**Mean nearest-neighbour distance and formation energy for crystals of four elements**

The following values are calculated, not measured: mean nearest-neighbour distance and formation energy for 10 crystals of four elements, obtained with PBEsol in VASP.

```
crystal       structure  mean nearest-neighbour distance (Å)  formation energy (eV/atom)
NiCuPtMo9          P4mm                                 2.71                        0.06
Hg6Te3SeS2         P31m                                 2.64                       −0.13
Ni2Cu3Pd4Sn3       P3m1                                 2.57                       −0.26
LaCeFe2Ge2         P4mm                                 2.57                       −0.55
ZrIr2MoSi2       Pmc2_1                                 2.47                       −0.89
Al6CoNiRu          P3m1                                 2.43                       −0.33
Ni2Ir2Si3Ge          Pm                                 2.34                       −0.60
Ga5AsP2N2         I-4m2                                 2.16                       −0.23
Rb2LiMnF6         Fm-3m                                 2.15                       −2.73
Sr2VInO6         P4/mmm                                 2.09                       −2.44
```

On the whole, the formation energy follows the mean nearest-neighbour distance: where the mean nearest-neighbour distance is larger, the formation energy is usually higher too. One departure from the trend: LaCeFe2Ge2 has a larger mean nearest-neighbour distance than Ga5AsP2N2 (2.57 Å versus 2.16 Å), while its formation energy is lower (−0.55 eV/atom versus −0.23 eV/atom). The 4 crystals that contain nickel have a mean formation energy of −0.28 eV/atom, against −1.16 eV/atom for the others.